For 8 crystals of space group I4/mcm, HSE06 calculations in VASP yield the minimum direct gaps shown in the table. The crystal structures come from an earlier relaxation with PBEsol. The mean atomic mass column reflects the formula of each crystal, not a computed value.

```
crystal  mean atomic mass (u)  minimum direct gap (eV)
NaInTe2                  98.3                      1.5
TiPb3O5                  83.3                      2.7
RbPb2I5                 141.8                      2.7
SrSnO3                   50.9                      3.4
MgSnO3                   38.2                      3.5
LaLuO3                   72.4                      4.4
SrHfO3                   62.8                      5.8
KHF2                     19.5                      9.4
```

The minimum direct gap ranges from 1.5 eV for NaInTe2 up to 9.4 eV for KHF2. A higher mean atomic mass usually goes with a smaller minimum direct gap in this set. One exception is LaLuO3 compared with SrSnO3. Its mean atomic mass is higher (72.4 u against 50.9 u), while its minimum direct gap is larger (4.4 eV against 3.4 eV). MgSnO3 and SrHfO3 form another counterexample. SrHfO3 carries the higher mean atomic mass of the two, 62.8 u to 38.2 u, yet SrHfO3 ends up with a larger minimum direct gap, 5.8 eV versus 3.5 eV.